The maximum atomic spin moment, maximum shift of a host atom and outward shift of the neighbours of point defects in crystals that contain germanium

Calculations with PBE in GPAW give the maximum atomic spin moment, maximum shift of a host atom and outward shift of the neighbours of the 9 point defects in crystals that contain germanium listed below.

| crystal | crystal structure | defect | max. spin moment of an atom (μB) | max. shift of a host atom (Å) | mean outward shift of neighbours (Å) |
|---|---|---|---|---|---|
| Si5GeN8 | I-4 | Si vacancy (site 2 of 2), cell of 27 atoms | 0.231 | 0.2 | 0.19 |
| GeSnO4 | Pmn2_1 | Ge vacancy, cell of 23 atoms | 0.441 | 0.3 | 0.14 |
| Hf2GeSnO8 | Cmm2 | Hf vacancy (site 2 of 2), cell of 23 atoms | 0.457 | 0.2 | 0.12 |
| Mg4SiGeO8 | P3m1 | Mg vacancy (site 2 of 2), cell of 27 atoms | 0.214 | 0.1 | 0.08 |
| FeGe | P6/mmm | Ge vacancy (site 2 of 2), cell of 35 atoms | 1.557 | 0.1 | 0.01 |
| Mg2SiGeN4 | Pc | N vacancy (site 3 of 4), cell of 31 atoms | 0.140 | 0.1 | -0.03 |
| Si2GeN4 | Cc | N vacancy (site 1 of 4), cell of 27 atoms | 0.137 | 0.3 | -0.07 |
| Si3Ge3N8 | R3 | N vacancy (next to 2 Ge and 1 Si), cell of 27 atoms | 0.120 | 0.3 | -0.10 |
| GeI2 | – | I vacancy, sheet, cell of 35 atoms | 0.052 | 0.2 | -0.14 |

Crystals with a larger outward shift of the neighbours mostly have a larger maximum atomic spin moment as well. The tendency does not hold for the Si vacancy in Si5GeN8 and the Ge vacancy in FeGe. The outward shift of the neighbours of the Si vacancy in Si5GeN8 is larger (0.19 Å against 0.01 Å), but its maximum atomic spin moment is smaller (0.231 μB against 1.557 μB). The largest maximum atomic spin moment belongs to the Ge vacancy in FeGe (1.557 μB), the smallest maximum atomic spin moment to the I vacancy in GeI2 (0.052 μB).